Below are 8 crystals that contain yttrium. We calculated their band gaps with HSE06, using the unnamed plane-wave code. The structures used here come from an earlier relaxation with r2SCAN, which is another method. No calculation is needed for the mean atomic mass. The formula gives it.

```
crystal,mean atomic mass (u),band gap (eV)
Y2Si2O7 (P2_1/m),31.5,7.07
YSc4N5 (I4/mmm),33.9,0.93
YSc2N3 (P2_1/m),36.8,0.98
Y2ScCu2AgO6 (C2),46.1,3.76
YNbN2 (P6_3/mmc),52.5,0.34
Y6Al2C (Fm-3m),66.6,0.00
YGe (Cmcm),80.8,0.00
YPt6B2 (P6/mmm),142.3,0.00
```

Compare the mean atomic mass and band gap columns. Mostly, where the mean atomic mass is higher, the band gap is smaller. Take Y2ScCu2AgO6 and YSc4N5. The mean atomic mass of Y2ScCu2AgO6 is higher (46.1 u vs. 33.9 u), but its band gap is larger (3.76 eV vs. 0.93 eV). This goes against the trend.